Calculations with rSCAN in VASP 6.6.1 gave the band gaps shown here for 8 crystals of space group Imm2 that contain phosphorus. Structures: relaxed with PBE prior to the calculations reported here. The mean atomic mass follows directly from the formula of each crystal and is not a result of the calculations.

| crystal | band gap (eV) | mean atomic mass (u) |
|---|---|---|
| AlGa2As2P | 1.520 | 57.9 |
| TaNbAsP | 0.000 | 94.9 |
| AlIn4AsP4 | 0.978 | 68.5 |
| AlGa2Sb2P | 0.452 | 73.5 |
| Nb3AsP2 | 0.000 | 69.3 |
| TaNbP2 | 0.000 | 84.0 |
| Al2InAs2P | 1.615 | 58.3 |
| Al3Ga2As2P3 | 1.809 | 46.3 |

AlIn4AsP4 and Nb3AsP2 have nearly the same mean atomic mass (68.5 u and 69.3 u), but their band gap differs clearly: 0.978 eV and 0.000 eV. Where the mean atomic mass is higher, the band gap is mostly smaller. Against the trend, AlGa2Sb2P, although its mean atomic mass (73.5 u) is higher than that of Nb3AsP2 (69.3 u), has a band gap of 0.452 eV, which is larger than the 0.000 eV of Nb3AsP2. The 3 crystals that contain niobium have a mean band gap of 0.000 eV, the remaining ones a mean of 1.275 eV.